## Calculated band gaps of crystals that contain fluorine

The table below gives band gaps for 17 crystals that contain fluorine, calculated with PBE0@PBE using GPAW 26.7.0. Before these calculations, all structures had been relaxed with PBE. No calculation went into the mean atomic mass. It is derived from the formula of each crystal.

| crystal | structure | mean atomic mass (u) | band gap (eV) |
|---|---|---|---|
| Cs3TeF | Pm-3m | 109.07 | 3.551 |
| AgPbOF | P4/nmm | 87.52 | 2.798 |
| Cs3RbF4 | Cmmm | 70.02 | 7.997 |
| TlF3 | R-3c | 65.34 | 3.937 |
| LiInTl2F6 | Fm-3m | 64.45 | 6.021 |
| Ba3PbF8 | Pm-3m | 64.26 | 7.657 |
| BaF2 | Pnma | 58.44 | 9.810 |
| SnF2 | P4_12_12 | 52.24 | 4.914 |
| Sr3PbF8 | Pm-3m | 51.84 | 7.451 |
| Cs2GeF6 | Fm-3m | 50.27 | 9.080 |
| YF3 | Pnma | 36.48 | 10.882 |
| Li4PdPtF12 | R-3m | 30.96 | 4.545 |
| CaF2 | fluorite | 26.02 | 9.994 |
| K2SiF6 | Fm-3m | 24.47 | 10.232 |
| MgF2 | Pbcn | 20.77 | 10.068 |
| MgF2 | Pa-3 | 20.77 | 9.748 |
| MgF2 | fluorite | 20.77 | 9.140 |

Across the table, a higher mean atomic mass tends to go with a smaller band gap. Cs3RbF4 and Li4PdPtF12 are an example where the tendency fails: the mean atomic mass of Cs3RbF4 is higher (70.02 u against 30.96 u), and still its band gap, 7.997 eV, is larger than the 4.545 eV found for Li4PdPtF12.

If you separate the 3 crystals that contain magnesium from the others, their mean band gap is 9.652 eV, against 7.062 eV for the remainder. TlF3 (65.34 u) and Ba3PbF8 (64.26 u) are close in mean atomic mass, but their band gaps differ clearly, at 3.937 eV and 7.657 eV. The band gap ranges from 2.798 eV for AgPbOF to 10.882 eV for YF3.